For 8 crystals that contain iron, the net spin moment per atom, mean nearest-neighbour distance and density were calculated with PBE, using VASP, and are collected in the table.

| crystal | structure | net moment per atom (μB) | mean nearest-neighbour distance (Å) | density (g/cm³) |
|---|---|---|---|---|
| FePd3 | Pmmm | 1.01 | 2.710 | 10.617 |
| Ga2Fe3Co3C | P4mm | 0.80 | 2.178 | 8.178 |
| Fe5Ni | Cmmm | 2.25 | 2.464 | 8.044 |
| Fe3Bi3S8 | R-3m | 0.92 | 2.447 | 5.394 |
| TiFe3O6 | R3 | 0.40 | 1.919 | 4.975 |
| Cs2NaFeF6 | Fm-3m | 0.50 | 2.265 | 4.361 |
| FeAl2O4 | spinel | 0.00 | 1.944 | 4.176 |
| FeF3 | R-3c | 1.25 | 1.963 | 3.457 |

Of the listed crystals, Fe5Ni has the largest net spin moment per atom, at 2.25 μB, and FeAl2O4 the smallest, at 0.00 μB. Crystals with a larger mean nearest-neighbour distance mostly have a larger net spin moment per atom as well. Not all crystals follow this pattern. For Fe3Bi3S8, the mean nearest-neighbour distance is 2.447 Å and thus larger than the 1.963 Å of FeF3, while the net spin moment per atom of Fe3Bi3S8 (0.92 μB) is smaller than that of FeF3 (1.25 μB). The crystals Fe5Ni and Fe3Bi3S8 have nearly the same mean nearest-neighbour distance (2.464 Å and 2.447 Å) but clearly different values of net spin moment per atom (2.25 μB and 0.92 μB).